Here you will find 9 crystals that contain oxygen together with their volume per atom and static permittivity. Every value comes from an r2SCAN+D3(BJ) calculation run in the unnamed plane-wave code.

\begin{tabular}{lrr}
\hline
crystal & volume per atom (Å³) & static relative permittivity \\
\hline
Ba2LaNbO6 (C2/m) & 16.0 & 44.4 \\
CdTiO3 (R3c) & 11.2 & 39.9 \\
LaGaO3 (R-3c) & 11.7 & 29.2 \\
Ba2GeO4 (I4/mmm) & 14.7 & 28.4 \\
TiZn2SnO6 (R3) & 10.8 & 18.7 \\
LaScO3 (P-6m2) & 18.5 & 15.8 \\
Hf2SiGeO8 (I-4m2) & 11.1 & 12.9 \\
AlGaAg2O4 (R-3m) & 11.4 & 10.3 \\
SiO2 (C222\_1) & 14.4 & 3.9 \\
\hline
\end{tabular}

We see no clear connection between static permittivity and volume per atom across these crystals. Among the crystals in the table, Ba2LaNbO6 has the highest static permittivity at 44.4, and SiO2 has the lowest at 3.9.